## Fermi velocity and density of states near the Fermi level across crystals of four elements

The table lists the Fermi velocity and density of states near the Fermi level of 8 crystals of four elements, calculated with SCAN in VASP 6.6.1. Before these runs, r2SCAN relaxes each crystal structure. The calculations do not produce the mean atomic mass. The formula determines it.

```
crystal            mean atomic mass (u)  mean Fermi velocity (×10⁵ m/s)  DOS within 0.2 eV of the Fermi level (states/eV per atom)
CoPdPtW (Pmmm)                      136                             2.9                                                        1.0
TiAlCoCu (Pmm2)                      49                             3.4                                                        0.7
ZrMoCN (R3m)                         53                             5.0                                                        0.4
TaAlSiC (R3m)                        62                             6.7                                                        0.2
HfTiCN (R3m)                         63                             6.8                                                        0.3
ZrHfCN (R3m)                         74                             8.8                                                        0.2
CdPtTeSe (P4/mmm)                   129                            10.1                                                        0.3
CuPbPF (P4/mmm)                      80                            11.0                                                        0.2
```

A higher density of states near the Fermi level usually goes with a lower Fermi velocity in this set. Compare CdPtTeSe and TaAlSiC. The density of states near the Fermi level of CdPtTeSe is higher, 0.3 states/eV per atom against 0.2 states/eV per atom, yet its Fermi velocity of 10.1 ×10⁵ m/s is higher than the 6.7 ×10⁵ m/s of TaAlSiC. For the 4 crystals that contain carbon, the density of states near the Fermi level averages 0.3 states/eV per atom. The rest average 0.6 states/eV per atom.